# Films that contain cadmium: computed surface energy and band gap

For 9 films that contain cadmium, the surface energy and band gap given here come from PBE calculations run in VASP 6.6.1.

```
crystal          crystal structure    film  surface energy (J/m²)  band gap (eV)
CdO(001)                 rock salt   4.8 Å                  0.541          0.000
Hf4CdPd(100)                  C2/m   5.9 Å                  2.658          0.000
ZnCdSb4(110)                  F222   4.6 Å                  0.304          0.242
CdSnO3(001)                   Pnma   8.3 Å                  1.014          0.647
BaCd2Sb2(11-20)              P-3m1   9.7 Å                  0.383          0.652
CdSb2(100)                  Pna2_1   5.7 Å                  0.192          1.076
Zn2CdSeS2(100)                Imm2   4.0 Å                  0.252          2.309
CdF2(111)                 fluorite  19.0 Å                  0.317          2.955
KCdCl3(010)                   Pnma   4.1 Å                  0.078          4.220
```

Where the surface energy is higher, the band gap is mostly smaller. The tendency does not hold for BaCd2Sb2(11-20) and ZnCdSb4(110). With a higher surface energy (0.383 J/m² against 0.304 J/m²), BaCd2Sb2(11-20) still has a larger band gap (0.652 eV against 0.242 eV).